Exercise: volume per atom, formation energy and Young's modulus for a set of crystals that contain strontium

For this exercise, the volume per atom, formation energy and Young's modulus of 6 crystals that contain strontium were calculated with LDA, using SIESTA, and collected in the table below.

```
crystal,structure,volume per atom (Å³),formation energy (eV/atom),Young's modulus (GPa)
Sr2ZrSnO6,C2/m,13.259,-3.241,193
SrNb2PbO6,Fm-3m,12.814,-2.973,184
SrSi2,R-3m,23.021,-0.464,101
SrGeS3,cubic perovskite,21.488,-1.019,84
SrMg2Bi2,P-3m1,30.404,-0.671,64
BaSr3Cl8,Pm-3m,27.413,-2.929,41
```

The table showed a tendency for the volume per atom to be smaller in crystals whose Young's modulus was higher. Comparing Sr2ZrSnO6 with SrNb2PbO6 gave a counterexample. The Young's modulus of Sr2ZrSnO6, 193 GPa, was higher than that of SrNb2PbO6, 184 GPa, whereas its volume per atom, 13.259 Å³, was larger than the 12.814 Å³ found for SrNb2PbO6. At one end of the range stood Sr2ZrSnO6, with a Young's modulus of 193 GPa, the highest Young's modulus in the table. At the other end stood BaSr3Cl8, with 41 GPa.